Crystals that contain niobium: mean nearest-neighbour distance and density of states near the Fermi level

I ran r2SCAN calculations in VASP 6.6.1 for 9 crystals that contain niobium, and the table gives the resulting mean nearest-neighbour distance and density of states near the Fermi level.

| crystal | mean nearest-neighbour distance (Å) | DOS within 0.2 eV of the Fermi level (states/eV per atom) |
|---|---|---|
| TiNbCu4 (Amm2) | 2.571 | 0.53 |
| NbPt2Mo (Pmm2) | 2.764 | 0.48 |
| TiNbWC2 (R3m) | 2.137 | 0.34 |
| TaNb3P4 (Imm2) | 2.538 | 0.18 |
| ZrNbPb2O6 (P4mm) | 2.089 | 0.25 |
| Nb3Te5Se (Cm) | 2.720 | 0.57 |
| NbMoO5 (I4mm) | 1.868 | 0.28 |
| NbW3Mo2 (Amm2) | 2.736 | 0.42 |
| HfTa2NbC4 (Cm) | 2.239 | 0.29 |

The highest density of states near the Fermi level in the table belongs to Nb3Te5Se (0.57 states/eV per atom), and the lowest to TaNb3P4 (0.18 states/eV per atom). On the whole, the density of states near the Fermi level follows the mean nearest-neighbour distance: where the mean nearest-neighbour distance is larger, the density of states near the Fermi level is usually higher too.

Compare NbPt2Mo with Nb3Te5Se. The mean nearest-neighbour distance is 2.764 Å for NbPt2Mo and 2.720 Å for Nb3Te5Se, so it is larger for NbPt2Mo, yet the density of states near the Fermi level of NbPt2Mo, 0.48 states/eV per atom, is lower than the 0.57 states/eV per atom of Nb3Te5Se. For TiNbCu4 the mean nearest-neighbour distance is 2.571 Å, and for TaNb3P4 it is 2.538 Å, so the two are close. Their densities of states near the Fermi level, however, are 0.53 states/eV per atom and 0.18 states/eV per atom.